# Results for point defects in crystals that contain carbon: change in volume per atom and distance to the site's neighbours

The table lists the change in volume per atom and distance to the site's neighbours of 11 point defects in crystals that contain carbon, which I calculated with MACE-MPA-0 in MACE 0.3.16.

| crystal | crystal structure | defect | change in volume (%) | mean distance to neighbours (Å) |
|---|---|---|---|---|
| TaSiC2 | P6_3mc | 6.25% N | −0.82 | 1.97 |
| GeSnC2 | P3m1 | Al-doped, cell of 32 atoms | −0.35 | 2.07 |
| TiCrCN | R3m | 25% W, +2% biaxial strain in the (0001) plane | 0.00 | 2.13 |
| Ti8C5 | R-3m | N-doped, cell of 52 atoms | −0.29 | 2.15 |
| In2CO | R3m | N-doped, cell of 28 atoms | −0.48 | 2.19 |
| Hf3TaC4 | P4/mmm | Mn-doped, cell of 32 atoms | −0.21 | 2.29 |
| HfTaNb2C4 | Cmmm | 12.5% O | −0.17 | 2.32 |
| SiC | wurtzite | 25% Sb, −0.75% biaxial strain in the (0001) plane | 20.85 | 2.38 |
| TiTa2C3 | P-3m1 | Ge-doped, cell of 24 atoms | 4.71 | 2.42 |
| Si5C | P-6m2 | Sn-doped, cell of 36 atoms | 1.51 | 2.54 |
| KCaCO3F | P-6m2 | Rb-doped, cell of 28 atoms | 1.55 | 2.94 |

- Of all entries, Rb-doped KCaCO3F shows the largest distance to the site's neighbours, at 2.94 Å, while the smallest distance to the site's neighbours belongs to TaSiC2 with 6.25% N, at 1.97 Å.
- Crystals with a larger change in volume per atom mostly have a larger distance to the site's neighbours as well.
- Compared with N-doped In2CO, TiCrCN with 25% W has a larger change in volume per atom (0.00 % against −0.48 %) and still a distance to the site's neighbours that is smaller (2.13 Å against 2.19 Å).
- SiC with 25% Sb likewise does not follow the tendency when compared with Sn-doped Si5C. Its change in volume per atom is larger (20.85 % versus 1.51 %), but its distance to the site's neighbours is smaller (2.38 Å versus 2.54 Å).